# Electron affinity, band gap and ionisation energy of films with (11-20) faces

Listed here are 9 films with (11-20) faces with their electron affinity, band gap and ionisation energy. The values come from calculations with LAK, run in VASP 6.6.1. Relaxed structures served as input, obtained beforehand with r2SCAN.

| crystal | crystal structure | film | electron affinity (eV) | band gap (eV) | ionisation energy (eV) |
|---|---|---|---|---|---|
| Al3GaBiAs3(11-20) | R3m | 10.3 Å | 4.02 | 0.8 | 4.8 |
| GeTe(11-20) | R3m | 6.3 Å | 4.20 | 0.8 | 5.0 |
| Ge2SnTe2Se(11-20) | P3m1 | 8.4 Å | 3.94 | 0.9 | 4.9 |
| AlSb(11-20) | wurtzite | 8.7 Å | 3.59 | 1.7 | 5.2 |
| ZnHgSeS(11-20) | P3m1 | 8.1 Å | 4.25 | 1.9 | 6.2 |
| Cd2TeSe(11-20) | P3m1 | 8.9 Å | 3.82 | 2.0 | 5.8 |
| MgHg2S3(11-20) | P3m1 | 4.1 Å | 3.97 | 2.2 | 6.2 |
| LaCuO2(11-20) | R-3m | 7.6 Å | 1.56 | 2.3 | 3.8 |
| KClO3(11-20) | R3m | 11.4 Å | 0.90 | 6.0 | 6.9 |

A larger band gap goes, on the whole, with a smaller electron affinity. MgHg2S3(11-20) runs against this tendency: its band gap of 2.2 eV is larger than that of AlSb(11-20) (1.7 eV), yet its electron affinity, 3.97 eV, is larger than the 3.59 eV of AlSb(11-20).